For 10 crystals that contain niobium, the maximum zone-centre phonon frequency without LO shift, Young's modulus, bulk modulus and minimum optical phonon frequency were computed at the MACE-MPA-0 level with MACE. The table gives the results.

```
crystal              max. phonon at Γ, no LO shift (cm⁻¹)  Young's modulus (GPa)  bulk modulus (GPa)  min. optical phonon at Γ (cm⁻¹)
ErNbC2 (R-3m)                                       563.5                  339.5                 228                            110.0
TaNbAsP (Imm2)                                      319.6                  284.8                 201                            122.1
NbMo2 (CdI2 type)                                   231.3                  251.3                 280                            187.1
Zr2TiNbO8 (C2/m)                                    659.6                  215.0                 191                            -94.3
NbAl5Ni4 (P4/mmm)                                   342.3                  201.8                 172                             86.3
Ta3Nb3Sn2 (Pmm2)                                    157.9                  171.2                 158                             61.6
Y2TaNbO8 (C2)                                       774.5                  163.6                 141                            110.4
Nb3Co2Ni2Si5 (Pmm2)                                 307.3                  143.4                 164                             62.9
NbMo3 (Pm-3n)                                       166.2                   72.8                 169                             68.3
Nb4As2O (P-6m2)                                     382.3                   70.6                 133                            -29.6
```

Crystals with a higher Young's modulus mostly have a higher bulk modulus as well. Compare Ta3Nb3Sn2 and NbMo3: the Young's modulus is 171.2 GPa for Ta3Nb3Sn2 and 72.8 GPa for NbMo3, while the bulk modulus is 158 GPa and 169 GPa. Against the tendency, the bulk modulus of Ta3Nb3Sn2 is lower.

A negative value in the phonon table marks an imaginary frequency. The structure with that frequency is not stable in this form.